In the following table, 11 films with (010) faces are compared by their mean nearest-neighbour distance and surface energy. These values come from calculations with SevenNet-l3i5 in SevenNet 0.13.0.

| crystal | crystal structure | film | mean nearest-neighbour distance (Å) | surface energy (J/m²) |
|---|---|---|---|---|
| MgZn2CdO4(010) | Amm2 | 11.8 Å | 1.977 | 2.057 |
| MnFe3(010) | Cmmm | 7.9 Å | 2.417 | 1.825 |
| WMoSi3Ge(010) | Amm2 | 9.1 Å | 2.549 | 1.494 |
| Pd3Pt2(010) | Immm | 7.9 Å | 2.726 | 1.366 |
| TiIrO4(010) | P2_1/c | 9.2 Å | 1.900 | 1.221 |
| LaYSc2O6(010) | Cm | 5.2 Å | 2.045 | 1.129 |
| SiGeO4(010) | Cmmm | 12.3 Å | 1.810 | 1.040 |
| Ta2O5(010) | Cmmm | 19.4 Å | 1.946 | 0.655 |
| YTaO4(010) | P2/c | 11.1 Å | 1.974 | 0.585 |
| HfPbS3(010) | Pnma | 5.7 Å | 2.474 | 0.460 |
| Ga4SbAs3(010) | Cm | 8.2 Å | 2.470 | 0.450 |

Looking at the surface energy, the two ends of the range are MgZn2CdO4(010) with 2.057 J/m² and Ga4SbAs3(010) with 0.450 J/m². The mean nearest-neighbour distance and the surface energy do not seem to be related in any clear way for these crystals.